We calculated band gaps for 9 crystals of space group I4_1/a. The method was G0W0@PBE and the program was VASP. The results are collected in the table below. A different method, PBEsol, was used to relax the structures first. Keep in mind that the mean atomic mass is fixed by the formula. It is not an outcome of the calculations.

\begin{tabular}{lrr}
\hline
crystal & band gap (eV) & mean atomic mass (u) \\
\hline
Li4NF & 3.75 & 10 \\
CaSO4 & 9.17 & 23 \\
ZrSiO4 & 6.19 & 31 \\
CaTeO4 & 4.17 & 39 \\
SrMoO4 & 5.88 & 41 \\
HfTiO4 & 5.06 & 48 \\
HfGeO4 & 6.29 & 53 \\
ZrHfO4 & 5.91 & 56 \\
YTaO4 & 6.09 & 56 \\
\hline
\end{tabular}

The band gap and the mean atomic mass show no clear relation in this table. ZrSiO4 and YTaO4 have nearly the same band gap, 6.19 eV and 6.09 eV. Their values of mean atomic mass, however, differ clearly: 31 u against 56 u.